I used SIESTA with WC to calculate the longitudinal speeds of sound for 10 crystals of two elements. The table gives the values I obtained. The mean atomic mass follows from the formula of each crystal and was not obtained from the calculations.

| crystal | mean atomic mass (u) | longitudinal speed of sound (km/s) |
|---|---|---|
| TiN (rock salt) | 30.94 | 10.18 |
| FeSi (P2_13) | 41.97 | 7.91 |
| MoSi2 (P6_222) | 50.71 | 8.18 |
| LiPd (CsCl type) | 56.68 | 4.15 |
| LiPd (R-3m) | 56.68 | 4.44 |
| Si5Sn3 (P-43m) | 62.07 | 5.48 |
| BaS2 (C2/c) | 67.15 | 3.91 |
| YAg (CsCl type) | 98.39 | 4.18 |
| Pd3Pt (Cu3Au type) | 128.59 | 4.59 |
| FeAu3 (Cu3Au type) | 161.69 | 3.34 |

When I compared the longitudinal speed of sound with the mean atomic mass, a higher longitudinal speed of sound was most of the time linked to a lower mean atomic mass. For Pd3Pt and LiPd (CsCl type), the relation is reversed. The longitudinal speed of sound of Pd3Pt is higher (4.59 km/s against 4.15 km/s), but its mean atomic mass is higher (128.59 u against 56.68 u). If I only take the 3 crystals that contain silicon, the mean longitudinal speed of sound is 7.19 km/s. The other crystals give a mean of 4.97 km/s. Of all the crystals in the table, TiN has the highest longitudinal speed of sound (10.18 km/s) and FeAu3 the lowest (3.34 km/s).